# Maximum gap near the Fermi level, distance to the site's neighbours and change in volume per atom for a set of point defects in crystals that contain antimony

The table lists the maximum gap near the Fermi level, distance to the site's neighbours and change in volume per atom of 9 point defects in crystals that contain antimony, calculated with PBEsol in VASP 6.6.1.

| crystal | crystal structure | defect | max. gap near the Fermi level (eV) | mean distance to neighbours (Å) | change in volume (%) |
|---|---|---|---|---|---|
| Al2SbAs | R3m | 25% Si | 0.37 | 2.4456 | −3.54 |
| AlGa5Sb6 | C222 | 8.33% Si | 0.35 | 2.4247 | −2.44 |
| Al3InSb4 | P-43m | As-doped, cell of 32 atoms | 0.80 | 2.5465 | −1.44 |
| B2SbAs | R3m | P-doped, cell of 64 atoms | 0.57 | 2.0322 | −0.46 |
| Al5InSb6 | Pm | 8.33% Sn | 0.79 | 2.6775 | 0.04 |
| Al2SbP | P3m1 | 11.1% Si | 0.33 | 2.4363 | 0.21 |
| Rb2AgSb | Cmcm | 12.5% Mg | 0.97 | 2.7509 | 1.05 |
| Al3In3SbAs3P2 | P31m | Sn-doped, cell of 36 atoms | 0.53 | 2.6972 | 1.87 |
| Al6SbAs4P | C222 | 25% Te | 0.75 | 2.7324 | 3.92 |

Among these crystals, Rb2AgSb with 12.5% Mg has the largest distance to the site's neighbours (2.7509 Å) and P-doped B2SbAs the smallest distance to the site's neighbours (2.0322 Å). Change in volume per atom and distance to the site's neighbours are positively correlated in this set: crystals whose change in volume per atom is larger mostly have a larger distance to the site's neighbours. This does not apply to every pair. P-doped B2SbAs has a larger change in volume per atom than Al2SbAs with 25% Si (−0.46 % and −3.54 %) and nevertheless a smaller distance to the site's neighbours (2.0322 Å and 2.4456 Å).